Gallium-doped crystals that contain oxygen: distance to the site's neighbours and change in volume per atom

Below are 10 gallium-doped crystals that contain oxygen. For each one, the table shows the distance to the site's neighbours and change in volume per atom that come out of our SevenNet-l3i5 calculations in SevenNet.

| crystal | crystal structure | defect | mean distance to neighbours (Å) | change in volume (%) |
|---|---|---|---|---|
| Si3GeO8 | C2 | Ga-doped, cell of 24 atoms | 1.8250 | 5.39 |
| SiO2 | P1 | Ga-doped, cell of 24 atoms | 1.8380 | 3.11 |
| ZrHfSi2O8 | I-4m2 | Ga-doped, cell of 36 atoms | 1.8127 | 2.11 |
| HfGeO4 | I4_1/a | Ga-doped, cell of 24 atoms | 1.8773 | 1.05 |
| MgZn3O4 | Pm | Ga-doped, cell of 32 atoms | 1.9013 | 0.19 |
| HfTiPb2O6 | P4mm | Ga-doped, cell of 30 atoms | 2.5880 | 0.17 |
| SiGeSn2O8 | Cmmm | Ga-doped, cell of 48 atoms | 2.0129 | 0.07 |
| MgZnO2 | I2_12_12_1 | Ga-doped, −1% biaxial strain in the (100) plane, cell of 32 atoms | 1.8971 | −0.12 |
| ZnIn4CdO8 | F-43m | Ga-doped, cell of 28 atoms | 2.0698 | −2.30 |
| PbO2 | Pa-3 | Ga-doped, cell of 24 atoms | 2.0589 | −2.96 |

The change in volume per atom runs from −2.96 % for Ga-doped PbO2 up to 5.39 % for Ga-doped Si3GeO8. When the distance to the site's neighbours goes up, the change in volume per atom mostly goes down.

Ga-doped HfTiPb2O6 breaks this: its distance to the site's neighbours is 2.5880 Å against 1.8971 Å for Ga-doped MgZnO2, so it has the larger distance to the site's neighbours, yet its change in volume per atom of 0.17 % is larger than the −0.12 % of Ga-doped MgZnO2. We get a mean change in volume per atom of 2.67 % for the 4 crystals that contain silicon and −0.66 % for all the others.